# Crystals of space group R3m: Grüneisen parameter and elastic constant C13

Calculated values (PBEsol, VASP) of the Grüneisen parameter and elastic constant C13 are tabulated for 10 crystals of space group R3m.

| crystal | Grüneisen parameter at 300 K | C13 (GPa) |
|---|---|---|
| SnPbSeS | 2.2 | 44.6 |
| Al2NiCu | 2.1 | 80.2 |
| K4ZnAsP | 1.2 | 8.2 |
| GeSnSeS | 1.1 | 34.1 |
| GaBAs2 | 0.9 | 42.0 |
| AlBAs2 | 0.7 | 44.2 |
| Ga3AlAs4 | 0.7 | 34.3 |
| InBAs2 | 0.6 | 51.5 |
| Cd2TeS | 0.6 | 34.5 |
| MgHgSe2 | 0.3 | 33.9 |

The elastic constant C13 does not follow the Grüneisen parameter in any clear way here. AlBAs2 0.7, GaBAs2 0.9, InBAs2 0.6: one element moves down its group, and the Grüneisen parameter goes up at some steps and down at others. The Grüneisen parameter of SnPbSeS, 2.2, is the largest Grüneisen parameter in the table. At the other end stands MgHgSe2 with 0.3.